Calculations with the unnamed code at the r2SCAN level yielded the electron mean free path at 300 K and c-axis product of resistivity and mean free path reported below for 11 crystals of space group P-3m1. The mean atomic mass given in the table follows from the composition alone and does not depend on the calculations.

| crystal | electron mean free path at 300 K (nm) | c-axis product of resistivity and mean free path (×10⁻¹⁶ Ω m²) | mean atomic mass (u) |
|---|---|---|---|
| WMo2 | 14.5 | 7.1 | 125 |
| TaNbN2 | 8.8 | 17.6 | 75 |
| Ti2VC3 | 4.2 | 11.7 | 30 |
| HfV2C3 | 3.0 | 17.9 | 53 |
| In3Ni2 | 21.9 | 19.8 | 92 |
| Ru3Si2 | 2.4 | 7.5 | 72 |
| Al2Cu | 22.5 | 14.2 | 39 |
| Al3Ni2Rh | 12.2 | 7.6 | 50 |
| HfTa2C3 | 5.5 | 12.1 | 96 |
| Zr2CN | 5.3 | 8.5 | 52 |
| CoAuSn2 | 9.6 | 25.6 | 123 |

Within this table, the electron mean free path at 300 K and the c-axis product of resistivity and mean free path show no clear relation to each other. The c-axis product of resistivity and mean free path ranges from 7.1 ×10⁻¹⁶ Ω m² for WMo2 to 25.6 ×10⁻¹⁶ Ω m² for CoAuSn2.